Maximum shift of a host atom, outward shift of the neighbours and gap between filled and empty levels computed for a set of point defects in crystals that contain magnesium

Each of the 9 point defects in crystals that contain magnesium in the table was calculated with PBEsol in VASP 6.6.1, and the table gives the resulting maximum shift of a host atom, outward shift of the neighbours and gap between filled and empty levels.

\begin{tabular}{lrrrrr}
\hline
crystal & crystal structure & defect & max. shift of a host atom (Å) & mean outward shift of neighbours (Å) & gap between filled and empty levels (eV) \\
\hline
MgZnTe2 & P3m1 & Te vacancy (next to 3 Mg and 1 Zn), cell of 35 atoms & 0.61 & -0.27 & 1.14 \\
MgZnCd2O4 & Pm & Zn-on-Cd antisite (site 1 of 2), cell of 32 atoms & 0.22 & -0.18 & 0.52 \\
MgCO3 & R-3c & O vacancy, cell of 29 atoms & 0.18 & -0.18 & 3.35 \\
Mg3ZnO4 & Pm & Zn-on-Mg antisite (site 2 of 3), cell of 32 atoms & 0.03 & 0.01 & 2.32 \\
BaSrMgTeO6 & F-43m & Mg vacancy, cell of 39 atoms & 0.17 & 0.05 & 0.00 \\
Mg2Si & antifluorite & Mg-on-Si antisite, cell of 24 atoms & 0.09 & 0.09 & 0.00 \\
Mg2GeO4 & spinel & Mg vacancy, cell of 27 atoms & 0.13 & 0.10 & 0.00 \\
MgFeF4 & Cmmm & Fe vacancy, cell of 23 atoms & 0.20 & 0.12 & 0.00 \\
Mg4Zn3O7 & Cm & Zn vacancy (site 3 of 3), cell of 27 atoms & 0.17 & 0.13 & 0.00 \\
\hline
\end{tabular}

Among these crystals, the Zn vacancy in Mg4Zn3O7 has the largest outward shift of the neighbours, 0.13 Å, and the Te vacancy in MgZnTe2 has the smallest, -0.27 Å. As a rule, though not without exceptions, the gap between filled and empty levels is smaller for crystals whose outward shift of the neighbours is larger. The tendency does not hold for the O vacancy in MgCO3 and the Te vacancy in MgZnTe2. Although the outward shift of the neighbours of the O vacancy in MgCO3 is larger (-0.18 Å compared with -0.27 Å), its gap between filled and empty levels of 3.35 eV is larger than the 1.14 eV of the Te vacancy in MgZnTe2.